**Films that contain oxygen and their computed mean nearest-neighbour distance, work function, band gap and density of states near the Fermi level**

Below are mean nearest-neighbour distance, work function, band gap and density of states near the Fermi level of 11 films that contain oxygen. They come from r2SCAN calculations run in the unnamed code.

| crystal | crystal structure | film | mean nearest-neighbour distance (Å) | work function (eV) | band gap (eV) | DOS within 0.2 eV of the Fermi level (states/eV per atom) |
|---|---|---|---|---|---|---|
| NbO(110) | Pm-3m | 7.9 Å | 2.06 | 3.2 | 0.0 | 0.653 |
| Sr2AlO4(001) | I4/mmm | 18.7 Å | 2.09 | 4.2 | 0.0 | 1.053 |
| BaRu2O6(11-20) | P-31m | 10.6 Å | 1.95 | 5.0 | 0.0 | 0.498 |
| ZrO(10-11) | P-62m | 5.2 Å | 2.10 | 3.1 | 0.0 | 0.545 |
| Zr3O2(10-11) | R-3c | 11.5 Å | 2.20 | 2.9 | 0.0 | 0.485 |
| Ti8Ni2O5(10-11) | – | 11 Å, Ni at the surface | 2.05 | 4.2 | 0.0 | 0.630 |
| IrO2(110) | rutile | 12.8 Å | 1.95 | 6.0 | 0.0 | 0.545 |
| MnZn2CdO4(110) | – | 9 Å, Mn at the surface | 2.11 | 4.0 | 0.0 | 0.051 |
| Ti4CO(110) | I4_1md | 4.9 Å | 2.03 | 3.3 | 0.0 | 1.127 |
| CsSeO4(001) | I4_1/amd | 14.6 Å | 1.89 | 7.7 | 0.0 | 1.371 |
| TiIrO4(100) | – | 10 Å, O at the surface | 1.91 | 6.0 | 0.0 | 0.529 |

The mean nearest-neighbour distance ranges from 1.89 Å for CsSeO4(001) to 2.20 Å for Zr3O2(10-11). Crystals with a larger work function mostly have a smaller mean nearest-neighbour distance. One exception involves Sr2AlO4(001) and Ti4CO(110). Of the two, Sr2AlO4(001) has the larger work function, 4.2 eV to 3.3 eV. Its mean nearest-neighbour distance, at 2.09 Å, is larger than the 2.03 Å of Ti4CO(110).